## Poisson's ratio and minimum optical phonon frequency of crystals of space group Imm2

We have now calculated the Poisson's ratio and minimum optical phonon frequency for 12 crystals of space group Imm2, using PET-OMat-S in UPET, and the results are collected in the table.

| crystal | Poisson's ratio | min. optical phonon at Γ (cm⁻¹) |
|---|---|---|
| ZnHg2Te3 | 0.302 | 24.82 |
| BeHg2S3 | 0.322 | 25.50 |
| ZnCd2Te2Se | 0.317 | 35.73 |
| Ge9Pb | 0.227 | 36.32 |
| AlIn4AsN4 | 0.349 | 43.61 |
| BeCd2Se2S | 0.317 | 43.62 |
| In3SbP2 | 0.269 | 48.88 |
| Ga2InSbN2 | 0.287 | 60.35 |
| Ga2Se2S | 0.183 | 83.06 |
| MoSi2C3 | 0.330 | 150.26 |
| TaNbMo2 | 0.352 | 155.97 |
| TaVN2 | 0.224 | 273.78 |

Of the crystals in the table, TaNbMo2 has the highest Poisson's ratio, at 0.352, and Ga2Se2S the lowest, at 0.183. We see no clear relation between the minimum optical phonon frequency and the Poisson's ratio in this table. With a minimum optical phonon frequency of 35.73 cm⁻¹ for ZnCd2Te2Se and 36.32 cm⁻¹ for Ge9Pb, the two are close, yet the Poisson's ratio is 0.317 for ZnCd2Te2Se and 0.227 for Ge9Pb.